For 11 crystals of two elements, the table gives the volume per atom and density as PBEsol+D4 calculations in the unnamed code yield them. The mean atomic mass in the table follows from the formula and not from the calculations.

| crystal | structure | volume per atom (Å³) | density (g/cm³) | mean atomic mass (u) |
|---|---|---|---|---|
| ZrN | rock salt | 11.68 | 7.48 | 52.6 |
| NiO | rock salt | 8.64 | 7.18 | 37.3 |
| LaSb | rock salt | 32.97 | 6.56 | 130.3 |
| CdF2 | fluorite | 12.86 | 6.47 | 50.1 |
| CuI | zinc blende | 25.56 | 6.19 | 95.2 |
| CdSe | zinc blende | 27.58 | 5.76 | 95.7 |
| InSe | R3m | 27.98 | 5.75 | 96.9 |
| LaP | rock salt | 26.28 | 5.37 | 84.9 |
| TiO2 | P4_2/mnm | 10.22 | 4.33 | 26.6 |
| GaP | zinc blende | 19.69 | 4.25 | 50.3 |
| Al2O3 | P-3m1 | 11.35 | 2.98 | 20.4 |

- At the top of the range in volume per atom stands LaSb with 32.97 Å³. At the bottom stands NiO with 8.64 Å³.
- The volume per atom and the mean atomic mass mostly rise together in this table.
- Al2O3 and NiO run against this trend: Al2O3 has the larger volume per atom (11.35 Å³ against 8.64 Å³), yet its mean atomic mass is lower, 20.4 u against 37.3 u.
- Of the crystals in the table, 3 contain oxygen. Their mean volume per atom is 10.07 Å³, against 23.07 Å³ for the remainder.